The table below lists the minimum direct gap, mean nearest-neighbour distance and density of 8 crystals that contain fluorine. All values were calculated with LDA in GPAW.

```
crystal     structure  minimum direct gap (eV)  mean nearest-neighbour distance (Å)  density (g/cm³)
LiF         CsCl type                    8.845                                2.151              2.8
LiF          wurtzite                    7.482                                1.848              2.2
SrClF    half-Heusler                    5.989                                2.748              3.7
MgZnF4           Cmmm                    4.914                                1.965              4.3
SrBrF          P4/nmm                    4.883                                2.688              5.1
NaGaF4           R-3m                    4.804                                2.020              4.4
PbClF    half-Heusler                    3.947                                2.769              6.6
SrZnAsF        P4/nmm                    0.626                                2.476              5.7
```

- Looking at the density column, the largest value is 6.6 g/cm³ for PbClF and the smallest is 2.2 g/cm³ for LiF (wurtzite).
- Crystals with a larger minimum direct gap mostly have a lower density, though this is a tendency and not a strict rule.
- LiF (CsCl type) and LiF (wurtzite) go against this trend. LiF (CsCl type) has the larger minimum direct gap of the two (8.845 eV against 7.482 eV), yet its density (2.8 g/cm³) is higher than that of LiF (wurtzite) (2.2 g/cm³).

As a rule, LDA underestimates volumes slightly, so the densities it gives are slightly high.